### Calculated refractive index and minimum direct gap of crystals of space group Pmn2_1

For 11 crystals of space group Pmn2_1, refractive index and minimum direct gap were computed at the PBEsol level using VASP 6.6.1 and are summarized in the table.

```
crystal,long-wavelength refractive index,minimum direct gap (eV)
AlInP2,3.1,1.46
Mg2TeSe,2.3,1.89
InHO2,2.1,1.97
TaSbO4,2.5,2.12
CdSeO4,1.9,2.20
GaHO2,2.0,3.40
Li3AsO4,1.7,4.37
ScHO2,2.1,4.47
Li3TaO4,1.8,5.47
AlHO2,1.8,6.03
Li3PO4,1.6,6.06
```

The highest refractive index is found for AlInP2, the lowest refractive index for Li3PO4. In most cases the minimum direct gap is smaller where the refractive index is higher.

ScHO2 deviates from this trend: its refractive index (2.1) exceeds that of CdSeO4 (1.9), yet its minimum direct gap (4.47 eV) is larger than that of CdSeO4 (2.20 eV). Along the series AlHO2 1.8, GaHO2 2.0, InHO2 2.1, the refractive index increases at each step down the group. Averaged over the 3 crystals that contain lithium, the refractive index is 1.7. The other crystals average 2.2.